**Formation energy and maximum atomic spin moment in crystals that contain tungsten**

The table lists the formation energy and maximum atomic spin moment of 18 crystals that contain tungsten, calculated with PBE in VASP. Unlike the other columns, the mean atomic mass is obtained directly from the formula and not from the calculations.

| crystal | formation energy (eV/atom) | mean atomic mass (u) | max. spin moment of an atom (μB) |
|---|---|---|---|
| Hf9V3WP (P6_3/mmc) | -0.24 | 141 | 0.00 |
| Sc9CoW4 (P6_3/mmc) | 0.05 | 86 | 0.00 |
| NiWP8 (P-31c) | -0.26 | 49 | 0.00 |
| Co6W6B (Fd-3m) | -0.07 | 113 | 0.00 |
| Ti2Cr2WB5 (R-3m) | -0.29 | 44 | 0.09 |
| Ti3WO8 (C2/m) | -2.73 | 38 | 0.39 |
| Ti2TaCo8W (R3m) | -0.19 | 78 | 0.44 |
| Co20W2MoC6 (Fm-3m) | 0.07 | 59 | 0.87 |
| CrFe4W (P-3m1) | 0.08 | 77 | 1.26 |
| Cr2Re5W8 (P4_2/mnm) | 0.11 | 167 | 1.34 |
| Fe2WB3 (C2/m) | -0.30 | 55 | 1.55 |
| MnZnAl9W (P-6m2) | 0.00 | 46 | 1.60 |
| Fe2W4B (Fd-3m) | -0.02 | 123 | 1.65 |
| MnW2C2 (P4/mbm) | 0.34 | 89 | 1.70 |
| Nb2VWO8 (C2/m) | -2.34 | 46 | 1.80 |
| Fe2W3C (P4_132) | 0.04 | 113 | 2.05 |
| Mn3WO8 (C2/m) | -1.83 | 40 | 3.22 |
| ZrMn2WO8 (Amm2) | -2.08 | 43 | 3.57 |

The mean maximum atomic spin moment is 2.52 μB for the 4 crystals that contain manganese and 0.82 μB for the rest. The mean atomic mass does not vary in any consistent way with the maximum atomic spin moment among these crystals.